We calculate density of states at the Fermi level and Fermi velocity for 6 crystals of two elements with PW91, using PySCF, and list them below. Structure relaxation precedes these calculations and uses PBEsol. The formula alone fixes the mean atomic mass, so no calculation enters that column.

```
crystal            mean atomic mass (u)  DOS at the Fermi level (states/eV per atom)  mean Fermi velocity (×10⁵ m/s)
NiSi2 (fluorite)                   38.3                                        0.288                            6.76
NiSi2 (I4/mmm)                     38.3                                        0.567                            6.26
TaN (wurtzite)                     97.5                                        0.225                            2.87
TaN (NiAs type)                    97.5                                        0.285                            4.51
TaN (zinc blende)                  97.5                                        0.699                            3.62
TbAs (rock salt)                  116.9                                        0.963                            4.12
```

The Fermi velocity is highest for NiSi2 (fluorite), at 6.76 ×10⁵ m/s, and lowest for TaN (wurtzite), at 2.87 ×10⁵ m/s. Sorting by Fermi velocity roughly reverses the order by mean atomic mass: the higher the Fermi velocity, the lower the mean atomic mass, on the whole. Not every pair follows the rule. The Fermi velocity of TbAs is higher than that of TaN (wurtzite), 4.12 ×10⁵ m/s against 2.87 ×10⁵ m/s, yet its mean atomic mass, 116.9 u, is higher than that of TaN (wurtzite), 97.5 u.